The effective electron mass and band gap tabulated here were calculated for 10 crystals that contain potassium. The calculations used LDA and were run in FLEUR. Structural relaxation was carried out separately, with PBEsol, before the present calculations were run. The mean atomic mass listed here requires no calculation beyond averaging the atomic masses in the formula.

```
crystal                   electron mass (mₑ)  mean atomic mass (u)  band gap (eV)
K2Ag2TeSe (P4mm)                       0.099                    83            0.4
KLiTe (P4/nmm)                         0.231                    58            2.3
K2Te (antifluorite)                    0.281                    69            2.0
K2BaS2 (P-3m1)                         0.312                    56            2.5
K2TaSbO6 (Fm-3m)                       0.363                    48            2.5
KTaO3 (cubic perovskite)               0.383                    54            2.1
KLuTe2 (R-3m)                          0.422                   117            1.1
RbKAlAgF6 (F-43m)                      0.524                    37            2.8
KLaTe2 (R-3m)                          0.539                   108            1.5
K2HgF4 (I4/mmm)                        0.664                    51            1.7
```

The largest band gap in the table belongs to RbKAlAgF6 (2.8 eV). The smallest band gap belongs to K2Ag2TeSe (0.4 eV). There is a general tendency for the band gap to be smaller where the mean atomic mass is higher, although the pattern is not strict. KLiTe and K2HgF4 illustrate an exception: the mean atomic mass of KLiTe (58 u) is higher than that of K2HgF4 (51 u), but the band gap of KLiTe (2.3 eV) is larger than that of K2HgF4 (1.7 eV).

The band gaps here, obtained with LDA, are likely to be smaller than measured values, as is usual for this method.